### Crystals that contain cobalt: volume per atom and density

Calculated volume per atom and density of 14 crystals that contain cobalt (SevenNet-0, SevenNet).

```
crystal      structure  volume per atom (Å³)  density (g/cm³)
Co2NiSn6         P-3m1                  20.4              8.0
ZnCoSO            P3m1                  15.3              4.7
Al5CoNi2Ru        Pmm2                  14.8              5.1
Co3IrMo4          Pmm2                  13.5             11.6
Co2Ni2PdPt3       Pmm2                  13.4             14.3
Co3Ru3WMo        P-6m2                  13.2             11.9
Co2Ni3Si10      I4/mmm                  13.2              4.8
CdCoSn2O6           R3                  12.6              6.6
CoNiPtRu          P4mm                  12.6             13.6
Co2NiPd           Pmmm                  12.2              9.7
AlCo             P2_13                  12.1              5.9
TiTaNbCo9         P4mm                  11.9              9.9
CoNiSi2           Pmm2                  11.7              6.2
FeCo2Ni         P4/mmm                  10.2              9.5
```

The volume per atom is largest for Co2NiSn6 (20.4 Å³) and smallest for FeCo2Ni (10.2 Å³). The volume per atom does not follow the density in any clear way here. Dividing the mean atomic mass in u by the volume per atom in Å³ and multiplying by 1.6605 gives the density in g/cm³. The calculations leave open whether every crystal here can be made. Some exist only on paper.